Calculated lattice parameter a and elastic constant C11 of crystals with the zinc-blende structure

Listed here are 8 crystals with the zinc-blende structure with their lattice parameter a and elastic constant C11. The values were calculated with vdW-DF-cx, using SIESTA.

```
crystal  a (Å)  C11 (GPa)
HgSe     6.116         65
CdSe     6.088         68
InAs     6.151         76
InP      5.933         90
TaGe     5.794        111
GePb     6.400         55
ZnSe     5.649         84
ZnO      4.587        198
```

The elastic constant C11 is highest for ZnO and lowest for GePb, the two values being 198 GPa and 55 GPa. There is a general tendency for the lattice parameter a to be smaller in crystals with a higher elastic constant C11.

Compared with HgSe, InAs has the higher elastic constant C11 (76 GPa against 65 GPa) and yet the larger lattice parameter a (6.151 Å against 6.116 Å). For ZnSe 84 GPa, CdSe 68 GPa, HgSe 65 GPa, where one element moves down its group, the elastic constant C11 diminishes throughout.